**Crystals that contain palladium: Poisson's ratio, shear modulus and formation energy**

The table below lists the Poisson's ratio, shear modulus and formation energy of 11 crystals that contain palladium, all calculated with rVV10 in the unnamed plane-wave code.

| crystal | structure | Poisson's ratio | shear modulus (GPa) | formation energy (eV/atom) |
|---|---|---|---|---|
| HfPdS4 | P2/m | 0.28 | 21 | -0.93 |
| ZrPdS4 | P2/m | 0.28 | 20 | -0.92 |
| PdPtTe4O10 | P-1 | 0.25 | 28 | -0.91 |
| PdSe2O5 | C2/c | 0.23 | 19 | -0.74 |
| PdPtSe4O10 | P-1 | 0.23 | 19 | -0.71 |
| PdSiS3 | C2/m | 0.32 | 12 | -0.62 |
| Pd2SiGeS6 | Cm | 0.31 | 13 | -0.54 |
| HfPdTe4 | P2/m | 0.34 | 13 | -0.43 |
| PdS2 | Pbca | 0.29 | 23 | -0.39 |
| PdSeS | P2_1/c | 0.30 | 20 | -0.30 |
| PdSe2 | Pa-3 | 0.40 | 17 | -0.24 |

Of the crystals listed, PdSe2 has the highest formation energy (-0.24 eV/atom) and HfPdS4 the lowest (-0.93 eV/atom). As a general trend, a crystal with a higher formation energy tends to have a higher Poisson's ratio too. One case running against this is PdSe2O5, whose formation energy (-0.74 eV/atom) exceeds that of HfPdS4 (-0.93 eV/atom) while its Poisson's ratio (0.23) is lower than that of HfPdS4 (0.28). The mean formation energy is -0.79 eV/atom among the 3 crystals that contain oxygen and -0.55 eV/atom among those that do not.